This table gathers calculated values of the mean nearest-neighbour distance, effective hole mass and formation energy for 6 crystals that contain gallium. All of them come from LAK calculations run in VASP 6.6.1.

```
crystal        structure  mean nearest-neighbour distance (Å)  hole mass (mₑ)  formation energy (eV/atom)
GaIn4BN6              P3                                 1.89           0.289                     −0.2117
Al3GaSbAs3          Ima2                                 2.51           0.229                     −0.4455
Ga3In2As5           Imm2                                 2.53           0.095                     −0.4555
Al5Ga2In3As10         Pm                                 2.51           0.214                     −0.5044
Ga5AsP4            I-4m2                                 2.40           0.249                     −0.5561
GaN             wurtzite                                 1.97           0.453                     −0.6989
```

As a broad tendency, the crystals with a larger mean nearest-neighbour distance are the ones with a smaller effective hole mass, though not in every case. One exception is GaN compared with GaIn4BN6. Although the mean nearest-neighbour distance of GaN is larger, at 1.97 Å against 1.89 Å, its effective hole mass of 0.453 mₑ is larger than the 0.289 mₑ of GaIn4BN6. Of the crystals in the table, Ga3In2As5 has the largest mean nearest-neighbour distance, at 2.53 Å, and GaIn4BN6 the smallest mean nearest-neighbour distance, at 1.89 Å.